For 11 crystals that contain ruthenium, the mean nearest-neighbour distance, density of states near the Fermi level and density were calculated with LDA in Quantum ESPRESSO 7.5. The values are collected in the following table.

```
crystal    structure  mean nearest-neighbour distance (Å)  DOS within 0.2 eV of the Fermi level (states/eV per atom)  density (g/cm³)
Al6CuRu        P-6m2                                2.468                                                       0.37             4.59
Sr2RuSnO6       I4/m                                2.087                                                       0.51             6.65
Al2CoRu         P2_1                                2.382                                                       0.76             7.11
Sr2RuPbO6       I4/m                                2.087                                                       0.33             7.31
Co2RuSi3      P4/mmm                                2.399                                                       0.49             7.75
YRu2P2        I4/mmm                                2.464                                                       0.37             7.83
RuSi         WC type                                2.441                                                       0.56             8.34
GaRu       CsCl type                                2.569                                                       0.84            10.87
CoRu2           C2/c                                2.518                                                       1.04            12.05
NbIrRu2       P4/mmm                                2.713                                                       0.89            14.31
IrRu           P-3m1                                2.612                                                       0.83            18.06
```

The table shows a tendency for the density of states near the Fermi level to be higher in crystals whose density is higher. One counterexample is YRu2P2, whose density of 7.83 g/cm³ is higher than that of Al2CoRu (7.11 g/cm³). Its density of states near the Fermi level of 0.37 states/eV per atom is nevertheless lower than the 0.76 states/eV per atom found for Al2CoRu.